**Computed values: refractive index, birefringence and band gap of crystals that contain calcium**

The table below lists the refractive index, birefringence and band gap of 9 crystals that contain calcium, all calculated with PBEsol in the unnamed plane-wave code. A general point about PBEsol: its band gaps are usually smaller than those found in measurements.

```json
[
  {"crystal": "CaSe", "structure": "zinc blende", "long-wavelength refractive index": 2.00, "birefringence, extraordinary less ordinary index": 0.00, "band gap (eV)": 3.1},
  {"crystal": "Ca2SiGeO6", "structure": "Fm-3m", "long-wavelength refractive index": 2.02, "birefringence, extraordinary less ordinary index": 0.00, "band gap (eV)": 2.1},
  {"crystal": "CaSiF6", "structure": "Fm-3m", "long-wavelength refractive index": 1.36, "birefringence, extraordinary less ordinary index": 0.00, "band gap (eV)": 7.5},
  {"crystal": "CaPbO3", "structure": "R-3", "long-wavelength refractive index": 2.22, "birefringence, extraordinary less ordinary index": -0.19, "band gap (eV)": 1.6},
  {"crystal": "Ca2MgO3", "structure": "P-3m1", "long-wavelength refractive index": 1.94, "birefringence, extraordinary less ordinary index": 0.00, "band gap (eV)": 4.0},
  {"crystal": "Ca2SiO4", "structure": "I4/mmm", "long-wavelength refractive index": 1.95, "birefringence, extraordinary less ordinary index": 0.01, "band gap (eV)": 4.3},
  {"crystal": "Ca3Ta2O8", "structure": "R-3m", "long-wavelength refractive index": 1.92, "birefringence, extraordinary less ordinary index": 0.04, "band gap (eV)": 4.1},
  {"crystal": "SrCaZr2O6", "structure": "P4/mmm", "long-wavelength refractive index": 2.16, "birefringence, extraordinary less ordinary index": 0.00, "band gap (eV)": 3.3},
  {"crystal": "SrCa2F6", "structure": "P-3m1", "long-wavelength refractive index": 1.52, "birefringence, extraordinary less ordinary index": 0.00, "band gap (eV)": 7.0}
]
```

Next, compare refractive index and band gap. In this table, a higher refractive index usually goes along with a smaller band gap. Looking closely, Ca2SiO4 and Ca2MgO3 do not fit the pattern. The refractive index is 1.95 for Ca2SiO4 and 1.94 for Ca2MgO3, while the band gap is 4.3 eV for Ca2SiO4 and 4.0 eV for Ca2MgO3, so the band gap of Ca2SiO4 is larger. A quick scan shows that the band gap ranges from 1.6 eV for CaPbO3 up to 7.5 eV for CaSiF6.